For 9 gallium vacancies, the outward shift of the neighbours, defect formation energy and maximum shift of a host atom given below were calculated with PBE using Quantum ESPRESSO 7.5.

| crystal | crystal structure | defect | mean outward shift of neighbours (Å) | defect formation energy (eV) | max. shift of a host atom (Å) |
|---|---|---|---|---|---|
| Al2GaInN4 | Cm | Ga vacancy (site 1 of 2), cell of 31 atoms | 0.3 | 6.634 | 0.33 |
| GaCuO2 | P6_3/mmc | Ga vacancy, −1% biaxial strain in the (0001) plane, cell of 31 atoms | 0.1 | 6.490 | 0.14 |
| GaInN2 | P3m1 | Ga vacancy, cell of 35 atoms | 0.4 | 6.489 | 0.37 |
| AlGaIn2N4 | I-42m | Ga vacancy, cell of 31 atoms | 0.4 | 6.453 | 0.43 |
| YGa2BiO6 | R3 | Ga vacancy (site 1 of 2), cell of 29 atoms | 0.2 | 5.667 | 0.41 |
| AlGaCu2O4 | P2/m | Ga vacancy, cell of 31 atoms | 0.2 | 5.508 | 0.21 |
| Sc4GaN5 | R-3m | Ga vacancy, cell of 39 atoms | 0.1 | 5.501 | 0.11 |
| ScGaN2 | Pmmn | Ga vacancy, cell of 31 atoms | 0.1 | 5.065 | 0.18 |
| GaInAsP | R3m | Ga vacancy, cell of 27 atoms | −0.2 | 3.629 | 0.29 |

The largest maximum shift of a host atom, 0.43 Å, belongs to the Ga vacancy in AlGaIn2N4, the smallest, 0.11 Å, to the Ga vacancy in Sc4GaN5. Crystals with a larger outward shift of the neighbours generally have a larger maximum shift of a host atom. The tendency does not hold for the Ga vacancy in GaCuO2 and the Ga vacancy in GaInAsP: the outward shift of the neighbours of the Ga vacancy in GaCuO2 is larger (0.1 Å against −0.2 Å), while its maximum shift of a host atom is smaller (0.14 Å against 0.29 Å). The maximum shift of a host atom averages 0.35 Å among the 4 crystals that contain indium and 0.21 Å among the rest.

The defects are neutral, and their energies refer to atoms exchanged with the pure elements.